### Calculated density of states near the Fermi level, volume per atom and density of elemental crystals

The table lists the density of states near the Fermi level, volume per atom and density of 8 elemental crystals, as calculated with revPBE+D3(BJ) in Quantum ESPRESSO.

```
crystal  structure  DOS within 0.2 eV of the Fermi level (states/eV per atom)  volume per atom (Å³)  density (g/cm³)
Te           Pm-3m                                                      0.520                  30.5            6.957
Sn        I4_1/amd                                                      0.465                  26.7            7.374
Se            Pbam                                                      0.468                  21.5            6.099
Se           Pm-3m                                                      0.466                  21.3            6.162
Ge        I4_1/amd                                                      0.383                  18.2            6.643
S            Pm-3m                                                      0.438                  16.0            3.321
Al             hcp                                                      0.397                  15.5            2.898
Si        I4_1/amd                                                      0.347                  14.3            3.269
```

The highest density of states near the Fermi level in the table is found for Te (0.520 states/eV per atom), the lowest for Si (0.347 states/eV per atom). The density of states near the Fermi level is mostly higher where the volume per atom is larger. Against this trend, the density of states near the Fermi level of Sn (0.465 states/eV per atom) is lower than that of Se (Pbam) (0.468 states/eV per atom), even though the volume per atom of Sn (26.7 Å³) is larger than that of Se (Pbam) (21.5 Å³).